Calculated lattice parameter a and density of crystals of the CsCl type that contain indium

The table below lists the lattice parameter a and density of 6 crystals of the CsCl type that contain indium, calculated with SCAN in VASP.

| crystal | a (Å) | density (g/cm³) |
|---|---|---|
| AlIn | 3.484 | 5.6 |
| InPb | 3.851 | 9.4 |
| InBi | 3.859 | 9.4 |
| GaIn | 3.545 | 6.9 |
| InSn | 3.765 | 7.3 |
| InGe | 3.526 | 7.1 |

- Lattice parameter a and density tend to rise together here, with some exceptions.
- Against the tendency, GaIn shows a larger lattice parameter a than InGe (3.545 Å vs. 3.526 Å), while its density is lower (6.9 g/cm³ vs. 7.1 g/cm³).
- Of all entries, InBi has the largest lattice parameter a at 3.859 Å, while AlIn has the smallest at 3.484 Å.